**Calculated effective hole masses for crystals that contain phosphorus**

Below you'll find 12 crystals that contain phosphorus with their effective hole masses. These are calculated values. The method was SCAN, run in VASP. I took structures that had already been relaxed with r2SCAN. The mean atomic mass is not a result of the calculations. It follows from the formula.

```
crystal               mean atomic mass (u)  hole mass (mₑ)
AlBP2 (P3m1)                         24.93           0.434
AlInB2P4 (Amm2)                      35.91           0.305
Al5B2As5P2 (R3m)                     42.36           0.322
Al4As3P (Pmm2)                       45.46           0.315
SnP2H5CI3 (Amm2)                     48.20           0.791
AlGa2As2P (P3m1)                     57.87           0.163
Al2Ga5InSb2P6 (Fmm2)                 59.17           0.199
AlIn7P8 (P-42m)                      67.41           0.198
AlIn5As2P4 (P3m1)                    72.90           0.194
AlIn2As2P (Imm2)                     72.91           0.156
AlGa2Sb2P (P3m1)                     73.49           0.109
AlIn5As3P3 (P3m1)                    76.56           0.128
```

SnP2H5CI3 has the largest effective hole mass in the table, at 0.791 mₑ. AlGa2Sb2P has the smallest, at 0.109 mₑ. Crystals with a larger effective hole mass mostly have a lower mean atomic mass. It is a tendency, not a strict rule. Compare SnP2H5CI3 with AlInB2P4. SnP2H5CI3 has the larger effective hole mass of the two, 0.791 mₑ against 0.305 mₑ. Its mean atomic mass is still higher, 48.20 u against 35.91 u.